## Nitrogen-doped crystals, distance to the site's neighbours, change in volume per atom and substitution energy

The table below holds the distance to the site's neighbours, change in volume per atom and substitution energy for 6 nitrogen-doped crystals. All values are computed with PBEsol in VASP.

| crystal | crystal structure | defect | mean distance to neighbours (Å) | change in volume (%) | substitution energy (eV) |
|---|---|---|---|---|---|
| SiC | I4/mmm | N-doped, +2% biaxial strain in the (001) plane, cell of 32 atoms | 2.068 | 0.04 | −2.041 |
| Si7Ge | R3m | N-doped, cell of 32 atoms | 2.024 | −4.07 | 1.076 |
| Al4C3 | R-3m | N-doped, +1.5% biaxial strain in the (0001) plane, cell of 28 atoms | 2.052 | −1.03 | −1.713 |
| La2O3 | P-3m1 | N-doped, −1% biaxial strain in the (0001) plane, cell of 30 atoms | 2.722 | 0.47 | 5.363 |
| Ba3ZrSn2O9 | P4/mmm | N-doped, cell of 30 atoms | 2.101 | 0.67 | 5.045 |
| Ba2ZrSnO6 | P4/mmm | N-doped, cell of 40 atoms | 2.134 | 0.60 | 5.260 |

Most crystals with a higher substitution energy also come out with a larger distance to the site's neighbours. This does not hold for N-doped Si7Ge and N-doped SiC: N-doped Si7Ge has the higher substitution energy of the two, 1.076 eV against −2.041 eV, and still the smaller distance to the site's neighbours, 2.024 Å against 2.068 Å. Averaged over the 3 crystals that contain oxygen, the distance to the site's neighbours is 2.319 Å. For the rest it is 2.048 Å. These are neutral defects. Any atom added or removed is taken from or given to the pure element.